## The band gaps of crystals of space group P-42m as calculated

The band gaps shown in the table for 7 crystals of space group P-42m are not measured but computed, using rSCAN as implemented in VASP. Before these calculations, the crystal structures had been relaxed with a different method, namely r2SCAN. Mean atomic mass is included for comparison, but it comes from the formula and not from the calculations.

<table>
<tr><th>crystal</th><th>band gap (eV)</th><th>mean atomic mass (u)</th></tr>
<tr><td>Na2CaYCuS4</td><td>1.847</td><td>40.8</td></tr>
<tr><td>CaCdHg6S8</td><td>0.536</td><td>100.8</td></tr>
<tr><td>Zn4TeSe2S</td><td>1.555</td><td>72.4</td></tr>
<tr><td>CaCdSn6S8</td><td>0.397</td><td>70.1</td></tr>
<tr><td>CaZn6CdS8</td><td>2.438</td><td>50.1</td></tr>
<tr><td>Cd4TeSe2S</td><td>0.909</td><td>95.9</td></tr>
<tr><td>CaBe6CdS8</td><td>3.398</td><td>28.9</td></tr>
</table>

The two ends of the table in band gap are CaBe6CdS8, with 3.398 eV, and CaCdSn6S8, with 0.397 eV, the former having the largest band gap and the latter the smallest band gap. As a tendency, the crystals whose mean atomic mass is higher show a smaller band gap, even if a few do not fit. Cd4TeSe2S and CaCdSn6S8 run against this tendency. Cd4TeSe2S has the higher mean atomic mass (95.9 u against 70.1 u), while its band gap of 0.909 eV is larger than the 0.397 eV of CaCdSn6S8.